# Films with (001) faces that contain indium: surface energy and mean nearest-neighbour distance

Below you'll find surface energy and mean nearest-neighbour distance of 14 films with (001) faces that contain indium, as calculated with PET-OMat-S in UPET.

| crystal | crystal structure | film | surface energy (J/m²) | mean nearest-neighbour distance (Å) |
|---|---|---|---|---|
| InTe(001) | rock salt | 12.6 Å | 0.14 | 3.06 |
| InSb(001) | Pa-3 | 11.9 Å | 0.28 | 2.84 |
| InP(001) | rock salt | 16.4 Å | 0.30 | 2.70 |
| In2AsP(001) | P2_13 | 11.1 Å | 0.38 | 2.57 |
| In(001) | I-43d | 3.9 Å | 0.39 | 3.04 |
| Ca2InN(001) | Cmcm | 5.0 Å | 0.50 | 2.49 |
| InN(001) | rock salt | 18.6 Å | 0.66 | 2.34 |
| In2Ni3Bi2(001) | C2/m | 15.4 Å | 0.68 | 2.63 |
| ScInO3(001) | C2/m | 13.3 Å | 0.71 | 2.10 |
| SrIn2Pt(001) | Cmcm | 12.0 Å | 0.74 | 2.88 |
| In2Ni3Sb2(001) | C2/m | 15.4 Å | 0.88 | 2.59 |
| ScInN2(001) | I4_1/amd | 9.1 Å | 0.92 | 2.23 |
| Sc4InN5(001) | I4/m | 6.8 Å | 1.03 | 2.21 |
| AlGaInN3(001) | P2_1 | 4.9 Å | 1.86 | 1.88 |

For InTe(001) the surface energy is 0.14 J/m², the lowest in the set, whereas AlGaInN3(001) reaches 1.86 J/m², the highest. By and large, the surface energy is lower for crystals whose mean nearest-neighbour distance is larger. Compare SrIn2Pt(001) with In2AsP(001): SrIn2Pt(001) has the larger mean nearest-neighbour distance, 2.88 Å against 2.57 Å, while its surface energy of 0.74 J/m² is higher than the 0.38 J/m² of In2AsP(001). One more exception concerns In2Ni3Sb2(001) and InN(001). The mean nearest-neighbour distance is 2.59 Å for In2Ni3Sb2(001) and 2.34 Å for InN(001), so the mean nearest-neighbour distance of In2Ni3Sb2(001) is larger. Even so, In2Ni3Sb2(001) ends up with a surface energy of 0.88 J/m², which is higher than the 0.66 J/m² of InN(001).